This table contains 11 crystals of space group P-3m1 that contain bismuth with their formation energy, lattice parameter a and band gap, calculated with r2SCAN+D3(BJ) in VASP 6.6.1. Mean atomic mass is derived from the formula, not from the calculations.

| crystal | formation energy (eV/atom) | mean atomic mass (u) | a (Å) | band gap (eV) |
|---|---|---|---|---|
| BaMg2Bi2 | −0.772 | 120.8 | 4.8560 | 1.0 |
| SrMg2Bi2 | −0.737 | 110.8 | 4.7898 | 1.1 |
| CaMg2Bi2 | −0.679 | 101.3 | 4.7264 | 1.0 |
| BiS | −0.379 | 120.5 | 4.0935 | 0.0 |
| BiSe | −0.361 | 144.0 | 4.2142 | 0.0 |
| Bi4As2Se3 | −0.231 | 135.9 | 4.1696 | 0.5 |
| Bi4P2Se3 | −0.190 | 126.1 | 4.1096 | 0.5 |
| Bi4SeS | −0.186 | 157.8 | 4.1625 | 0.0 |
| Bi4Sb2Se3 | −0.185 | 146.3 | 4.2985 | 0.6 |
| Bi4TeSe | −0.147 | 173.7 | 4.2877 | 0.0 |
| Mg2CdBi2 | −0.120 | 115.8 | 4.6792 | 0.0 |

A larger lattice parameter a mostly goes with a larger band gap. One exception: lattice parameter a is 4.2877 Å for Bi4TeSe and 4.1096 Å for Bi4P2Se3, while band gap is 0.0 eV for Bi4TeSe and 0.5 eV for Bi4P2Se3, so the band gap of Bi4TeSe is smaller despite its larger lattice parameter a. Likewise, Mg2CdBi2 (lattice parameter a 4.6792 Å, band gap 0.0 eV) and Bi4As2Se3 (lattice parameter a 4.1696 Å, band gap 0.5 eV) do not follow the tendency: Mg2CdBi2 has the larger lattice parameter a, but its band gap is smaller. Similar lattice parameter a does not imply similar band gap: Bi4As2Se3 has 4.1696 Å and 0.5 eV, Bi4SeS has 4.1625 Å and 0.0 eV.